For 6 crystals of space group P6_3mc, we calculated the lattice parameters a with PBE, using the unnamed code, and the results are collected in the table below. The mean atomic mass listed here is fixed by the formula and is therefore not an outcome of the calculations.

```
crystal  a (Å)  mean atomic mass (u)
SiC      3.095                 20.05
SnCl     3.503                 77.08
SnS2     3.702                 60.94
ZnS      3.848                 48.72
CdI2     4.330                122.07
PbI2     4.674                153.67
```

Of all the entries, PbI2 reaches the largest lattice parameter a, 4.674 Å, whereas SiC shows the smallest, 3.095 Å. As a rule, though not without exceptions, a larger lattice parameter a goes along with a higher mean atomic mass in this set. The trend does not hold for ZnS and SnCl. Although the lattice parameter a of ZnS, 3.848 Å, is larger than that of SnCl, 3.503 Å, its mean atomic mass is lower, at 48.72 u against 77.08 u.